Below are 10 crystals of space group Pm. The volumes per atom in the table come from PBEsol calculations run in Quantum ESPRESSO. The calculations do not produce the mean atomic mass. It is taken from the formula.

| crystal | mean atomic mass (u) | volume per atom (Å³) |
|---|---|---|
| KNbO3 | 36 | 12.83 |
| Zr2HfGeO8 | 47 | 19.40 |
| Ta3VO10 | 54 | 13.33 |
| ScIn3N4 | 56 | 15.07 |
| Ni4SiGe3 | 60 | 12.77 |
| AlInPBr | 63 | 24.65 |
| NiPd2IrSi4 | 72 | 13.79 |
| HfTiRu2N2 | 76 | 12.13 |
| CoPt3B4 | 86 | 10.46 |
| Ag3AuHg4Te4I4 | 146 | 32.84 |

The volume per atom does not follow the mean atomic mass in any clear way across these crystals. Of all entries, Ag3AuHg4Te4I4 has the largest volume per atom (32.84 Å³), while the volume per atom of CoPt3B4 is smallest (10.46 Å³).